Change in volume per atom, gap between filled and empty levels and distance to the site's neighbours of germanium-doped crystals that contain carbon

This table summarises the change in volume per atom, gap between filled and empty levels and distance to the site's neighbours of 7 germanium-doped crystals that contain carbon. The values are not measured but were calculated with PBE in VASP.

| crystal | crystal structure | defect | change in volume (%) | gap between filled and empty levels (eV) | mean distance to neighbours (Å) |
|---|---|---|---|---|---|
| Si5SnC6 | P31m | Ge-doped, cell of 36 atoms | 0.81 | 2.5 | 2.00 |
| Y2CBrN3 | Cmmm | Ge-doped, cell of 28 atoms | 12.07 | 0.4 | 2.74 |
| SiPbC2 | P-4m2 | Ge-doped, cell of 32 atoms | 1.00 | 0.9 | 2.04 |
| Si3SnC4 | R3m | Ge-doped, cell of 32 atoms | −2.12 | 0.7 | 1.97 |
| In2CS | R3m | Ge-doped, cell of 28 atoms | −0.66 | 0.0 | 1.93 |
| Si4SnC5 | R3m | Ge-doped, cell of 30 atoms | 1.00 | 0.9 | 2.01 |
| SiC7 | P-42m | Ge-doped, −1% biaxial strain in the (001) plane, cell of 32 atoms | 0.50 | 2.4 | 1.81 |

At the extremes of the table are Ge-doped Y2CBrN3, whose change in volume per atom of 12.07 % is the largest change in volume per atom listed, and Ge-doped Si3SnC4, whose change in volume per atom of −2.12 % is the smallest change in volume per atom. The table shows a broad tendency for the change in volume per atom to follow the distance to the site's neighbours: where the distance to the site's neighbours is larger, the change in volume per atom is usually larger too. Ge-doped Si3SnC4 departs from this tendency. Its distance to the site's neighbours is larger than that of Ge-doped SiC7 (1.97 Å against 1.81 Å), yet its change in volume per atom is smaller (−2.12 % against 0.50 %).